## A look at estimated Vickers hardness and transverse speed of sound across crystals that contain antimony

We calculated estimated Vickers hardness and transverse speed of sound for 7 crystals that contain antimony with PET-OMAD-S+D3(BJ), using UPET 0.3.1, and put the results in the table below. The mean atomic mass is fixed by the formula alone and isn't an output of the calculations.

\begin{tabular}{lrrr}
\hline
crystal & estimated Vickers hardness (GPa) & transverse speed of sound (km/s) & mean atomic mass (u) \\
\hline
AlIn3Sb4 (Pmm2) & 3.26 & 1.967 & 107.3 \\
AlGa4Sb5 (R3m) & 4.00 & 2.195 & 91.5 \\
In5SbAs2P2 (I-4m2) & 3.70 & 2.109 & 90.8 \\
Ga2In2SbAsP2 (Cm) & 4.12 & 2.270 & 78.5 \\
Al3InSb2As2 (C2) & 4.34 & 2.482 & 73.6 \\
Al3SbP2 (P3m1) & 4.96 & 3.166 & 44.1 \\
Al4B4SbAsP6 (Imm2) & 8.03 & 3.954 & 33.4 \\
\hline
\end{tabular}

Of all the crystals listed, Al4B4SbAsP6 comes out with the highest estimated Vickers hardness, 8.03 GPa, while AlIn3Sb4 has the lowest, 3.26 GPa. The order by transverse speed of sound matches the order by estimated Vickers hardness all the way through. Take the 4 crystals that contain indium: mean estimated Vickers hardness 3.85 GPa. The others: mean estimated Vickers hardness 5.66 GPa.